Crystals of three elements: mean nearest-neighbour distance and density

Here are 19 crystals of three elements. We calculated their mean nearest-neighbour distance and density with HSEsol, using the unnamed plane-wave code. Don't count the mean atomic mass as a result. It comes from the formula alone.

<table>
<tr><th>crystal</th><th>structure</th><th>mean atomic mass (u)</th><th>mean nearest-neighbour distance (Å)</th><th>density (g/cm³)</th></tr>
<tr><td>Ta6AlNi</td><td>Pm-3</td><td>146.4</td><td>2.60</td><td>14.8</td></tr>
<tr><td>Cu5Au5Sn2</td><td>P2</td><td>128.3</td><td>2.69</td><td>13.8</td></tr>
<tr><td>InAu6Bi5</td><td>R32</td><td>195.1</td><td>2.83</td><td>13.3</td></tr>
<tr><td>PdPtSi</td><td>half-Heusler</td><td>109.9</td><td>2.44</td><td>12.2</td></tr>
<tr><td>WSiGe</td><td>I4mm</td><td>94.9</td><td>2.60</td><td>11.3</td></tr>
<tr><td>Ni6Cu2C</td><td>Fm-3m</td><td>54.6</td><td>1.98</td><td>9.1</td></tr>
<tr><td>Fe2CoSn</td><td>F-43m</td><td>72.3</td><td>2.59</td><td>9.0</td></tr>
<tr><td>GaNi5P</td><td>P4/mmm</td><td>56.3</td><td>2.27</td><td>8.6</td></tr>
<tr><td>CuAg2Sn3</td><td>R-3c</td><td>105.9</td><td>2.70</td><td>8.4</td></tr>
<tr><td>InCuSn</td><td>half-Heusler</td><td>99.0</td><td>2.73</td><td>7.9</td></tr>
<tr><td>CdPbSe2</td><td>P4/mmm</td><td>119.4</td><td>2.93</td><td>7.8</td></tr>
<tr><td>NiRuSi2</td><td>P4mm</td><td>54.0</td><td>2.31</td><td>7.5</td></tr>
<tr><td>NiPdSi2</td><td>Pmm2</td><td>55.3</td><td>2.34</td><td>7.4</td></tr>
<tr><td>Zr2CN</td><td>Pnnm</td><td>52.1</td><td>2.29</td><td>7.1</td></tr>
<tr><td>LaLuSe3</td><td>Pnma</td><td>110.2</td><td>2.79</td><td>6.9</td></tr>
<tr><td>Cu2GeTe3</td><td>Imm2</td><td>97.1</td><td>2.54</td><td>6.2</td></tr>
<tr><td>ZnGeAs2</td><td>I-42d</td><td>72.0</td><td>2.43</td><td>5.4</td></tr>
<tr><td>Zr2AlSi2</td><td>Immm</td><td>53.1</td><td>2.56</td><td>5.3</td></tr>
<tr><td>MgCdS2</td><td>P4/mmm</td><td>50.2</td><td>2.65</td><td>4.5</td></tr>
</table>

For the mean nearest-neighbour distance, the two ends are CdPbSe2 at 2.93 Å and Ni6Cu2C at 1.98 Å. Put the mean atomic mass next to the mean nearest-neighbour distance. Mostly, when one goes up, so does the other. The trend isn't perfect. Compare ZnGeAs2 with MgCdS2. Mean atomic mass: 72.0 u and 50.2 u. Mean nearest-neighbour distance: 2.43 Å and 2.65 Å. So ZnGeAs2 has the higher mean atomic mass, but its mean nearest-neighbour distance is smaller.